Crystals that contain hafnium and their calculated formation energy and mean nearest-neighbour distance

The following table reports calculated values of the formation energy and mean nearest-neighbour distance for 8 crystals that contain hafnium, obtained at the PBEsol level in VASP. The mean atomic mass given in the table is not a calculated result but follows directly from the chemical formula.

```
crystal    structure  formation energy (eV/atom)  mean nearest-neighbour distance (Å)  mean atomic mass (u)
HfMo4CN4        Imm2                      -0.607                               2.1345                    63
ScHfCo4        F-43m                      -0.394                               2.5187                    77
Hf2Ti5N7        Immm                      -1.936                               2.1219                    50
HfTaSi3Ge         Cm                      -0.450                               2.5533                    86
Hf2SiC          Imm2                      -0.371                               2.2316                    99
HfPt4Si3          Pm                      -0.764                               2.4213                   130
Ca2HfSnO6       P4mm                      -2.816                               2.0969                    47
Zr2HfC3         Immm                      -0.964                               2.3177                    66
```

The largest mean nearest-neighbour distance in the set belongs to HfTaSi3Ge (2.5533 Å), and the smallest to Ca2HfSnO6 (2.0969 Å). On the whole, the mean nearest-neighbour distance and the mean atomic mass rise together: where the mean nearest-neighbour distance is larger, the mean atomic mass is usually higher too. One departure from the trend concerns ScHfCo4 and Hf2SiC. Although the mean nearest-neighbour distance of ScHfCo4 is larger, at 2.5187 Å compared with 2.2316 Å, its mean atomic mass is lower, 77 u against 99 u.